This table contains 10 crystals that contain sulfur. Their band gaps were computed in VASP with DD-RSH-CAM. Prior to these calculations, all structures were relaxed with r2SCAN+D3(BJ). The values of mean atomic mass were obtained from the formula, not from the calculations.

```
crystal,structure,band gap (eV),mean atomic mass (u)
H3C3S,P2_1/c,3.4,10.2
H5C9SClO,P-1,3.1,11.6
H2C9S2N2Cl2,P-1,2.7,16.1
CS2,R-3c,5.2,25.4
GaS,R-3m,2.7,50.9
Ga3InS4,Cm,2.6,56.5
In4SeS3,P1,1.9,79.3
WS2,P6_3/mmc,1.6,82.7
PtS2,CdI2 type,0.9,86.4
Bi4Te4SeS,P2/m,0.6,145.7
```

- The band gap ranges from 0.6 eV for Bi4Te4SeS to 5.2 eV for CS2.
- A tendency is seen for the band gap to fall as the mean atomic mass rises: a higher mean atomic mass mostly goes with a smaller band gap.
- An exception is found in CS2 and H5C9SClO: the mean atomic mass of CS2 is higher (25.4 u against 11.6 u), yet its band gap is larger (5.2 eV against 3.1 eV).